Calculations with PBE in VASP gave the surface energy, work function and mean nearest-neighbour distance for 10 films that contain aluminium, which are tabulated below.

```
crystal          crystal structure    film  surface energy (J/m²)  work function (eV)  mean nearest-neighbour distance (Å)
Al4GaN5(100)                  C2/m   8.4 Å                    3.8                5.16                                1.907
TaAlRu2(110)                P4/mmm   4.4 Å                    2.3                4.63                                2.580
AlCo(100)                     Pmmn   6.7 Å                    2.0                4.43                                2.436
Al3NiRhIr(110)                P4mm   6.3 Å                    1.7                4.85                                2.525
ZnAl3FeNi3(110)               P4mm  10.3 Å                    1.7                4.72                                2.463
AlAgRhRu(110)                F-43m   4.4 Å                    1.5                4.68                                2.594
AlPt(001)                    P2_13   9.8 Å                    1.4                4.50                                2.559
AlCu(110)                   P4/mmm   8.2 Å                    1.1                4.44                                2.594
AlInPt(110)           half-Heusler   4.4 Å                    0.9                4.03                                2.534
LaAlNiSb(100)               Pmn2_1   6.3 Å                    0.9                3.72                                2.656
```

In general, a larger work function went together with a higher surface energy, although not in every case. The comparison of AlAgRhRu(110) with AlCo(100) ran counter to this: a work function of 4.68 eV against 4.43 eV came with a surface energy of 1.5 J/m² against 2.0 J/m², so the surface energy of AlAgRhRu(110) was lower. Among these crystals, the work function was largest for Al4GaN5(100), with 5.16 eV, and smallest for LaAlNiSb(100), with 3.72 eV.